**Calculated shear modulus, minimum optical phonon frequency and elastic constant C13 of crystals of space group I-4m2**

The shear modulus, minimum optical phonon frequency and elastic constant C13 of 7 crystals of space group I-4m2 are listed in the table below. All values were calculated with PET-OMat-S in UPET 0.3.1.

```json
[
  {"crystal": "AlIn2Sb3", "shear modulus (GPa)": 20, "min. optical phonon at Γ (cm⁻¹)": 38.7, "C13 (GPa)": 31},
  {"crystal": "AlIn2As3", "shear modulus (GPa)": 29, "min. optical phonon at Γ (cm⁻¹)": 52.9, "C13 (GPa)": 41},
  {"crystal": "Al2Ga2InP5", "shear modulus (GPa)": 44, "min. optical phonon at Γ (cm⁻¹)": 66.0, "C13 (GPa)": 55},
  {"crystal": "AlIn2P3", "shear modulus (GPa)": 36, "min. optical phonon at Γ (cm⁻¹)": 66.2, "C13 (GPa)": 50},
  {"crystal": "Si5Ge2C3", "shear modulus (GPa)": 40, "min. optical phonon at Γ (cm⁻¹)": 69.8, "C13 (GPa)": 115},
  {"crystal": "AlIn2N3", "shear modulus (GPa)": 69, "min. optical phonon at Γ (cm⁻¹)": 102.9, "C13 (GPa)": 113},
  {"crystal": "ErSbO4", "shear modulus (GPa)": 50, "min. optical phonon at Γ (cm⁻¹)": 130.1, "C13 (GPa)": 98}
]
```

Crystals with a higher shear modulus tend to have a higher minimum optical phonon frequency as well. The tendency does not hold for Al2Ga2InP5 and AlIn2P3. With a shear modulus of 44 GPa, Al2Ga2InP5 exceeds AlIn2P3 (36 GPa), but its minimum optical phonon frequency, 66.0 cm⁻¹, is lower than that of AlIn2P3, 66.2 cm⁻¹. The shear modulus is highest for AlIn2N3 (69 GPa) and lowest for AlIn2Sb3 (20 GPa).